For 8 crystals of four elements, we calculated the formation energy and band gap with PBE, using GPAW. The results are collected in the table. Keep in mind that the mean atomic mass is given by the formula. It is not an output of the calculations.

```
crystal              formation energy (eV/atom)  band gap (eV)  mean atomic mass (u)
Sr2ZrHfO6 (P4/mmm)                      -3.2755           3.45                 54.09
ScAlBi2O6 (R3)                          -2.1834           2.95                 58.59
Ti2Pd2SiGe (Pmn2_1)                     -0.7737           0.00                 68.21
Ti2InCN2 (Cm)                           -0.5840           0.00                 41.76
Sr2VIrO6 (I4/m)                         -2.1693           0.19                 51.44
MnFeS2O8 (C2/m)                         -1.2744           0.39                 25.24
CsLuMn2O6 (P-6m2)                       -1.6494           0.00                 51.38
Nb3VSiC3 (P3m1)                         -0.5748           0.00                 49.22
```

Compare ScAlBi2O6 and Sr2VIrO6. Their formation energy is almost equal, at -2.1834 eV/atom and -2.1693 eV/atom, while the band gap is 2.95 eV for ScAlBi2O6 and 0.19 eV for Sr2VIrO6. In most cases, the crystals whose formation energy is higher are those whose band gap is smaller. One exception is MnFeS2O8, whose formation energy of -1.2744 eV/atom is higher than the -2.1693 eV/atom of Sr2VIrO6, whilst its band gap, 0.39 eV, is larger than 0.19 eV. These calculations cannot decide whether each crystal can be made in practice, and a few of them exist only on paper.